# Lattice parameter a and minimum direct gap of crystals of space group P2

Below are lattice parameter a and minimum direct gap of 12 crystals of space group P2, calculated with LDA using SIESTA 5.4.2.

```
crystal	a (Å)	minimum direct gap (eV)
ZrHfTiSiO8	5.34	2.7
Y2TaNbO8	5.07	3.7
AuW2SbO8	5.00	1.3
AuMo2SbO8	4.98	0.8
ZnCdW2O8	4.78	2.9
Sc2TaNbO8	4.78	3.7
InCuW2O8	4.74	0.8
ScCuW2O8	4.70	1.0
MgZnMo2O8	4.63	2.3
MgZnW2O8	4.63	3.1
ScTa2AlO8	4.61	3.8
AlCuW2O8	4.49	0.9
```

Here the minimum direct gap and the lattice parameter a look unrelated. ZrHfTiSiO8 tops the table in lattice parameter a with 5.34 Å, while AlCuW2O8 sits at the bottom with 4.49 Å. Mean lattice parameter a: 4.64 Å for the 3 crystals that contain copper, 4.87 Å for the others.